Calculation record: work function, surface energy and mean nearest-neighbour distance of films with (001) faces

Calculations with PBEsol in GPAW gave the work function, surface energy and mean nearest-neighbour distance of 9 films with (001) faces, which the table reports.

```
crystal	crystal structure	film	work function (eV)	surface energy (J/m²)	mean nearest-neighbour distance (Å)
Ti4ZnAs4Se(001)	I4/mmm	10.1 Å	4.34	0.602	2.459
NbAl12(001)	Im-3	3.8 Å	4.29	1.309	2.697
CoGe(001)	P2_13	9.2 Å	4.56	1.601	2.342
PdP2(001)	C2/c	12.4 Å	5.05	1.677	2.236
TiSi2(001)	Fddd	4.3 Å	4.05	2.054	2.477
In(001)	Cmce	5.1 Å	4.12	0.518	2.826
Hf3Co2Ge3(001)	Cmcm	6.6 Å	4.55	1.949	2.496
NiRuSiGe(001)	P2_1	9.4 Å	4.78	1.902	2.355
Fe(001)	fcc	6.8 Å	4.92	3.030	2.419
```

The work function is largest for PdP2(001), at 5.05 eV, and smallest for TiSi2(001), at 4.05 eV. In most cases, a larger work function goes with a smaller mean nearest-neighbour distance. Compared with TiSi2(001), NbAl12(001) has a larger work function (4.29 eV against 4.05 eV) but a mean nearest-neighbour distance that is larger (2.697 Å against 2.477 Å). This pair runs against the tendency.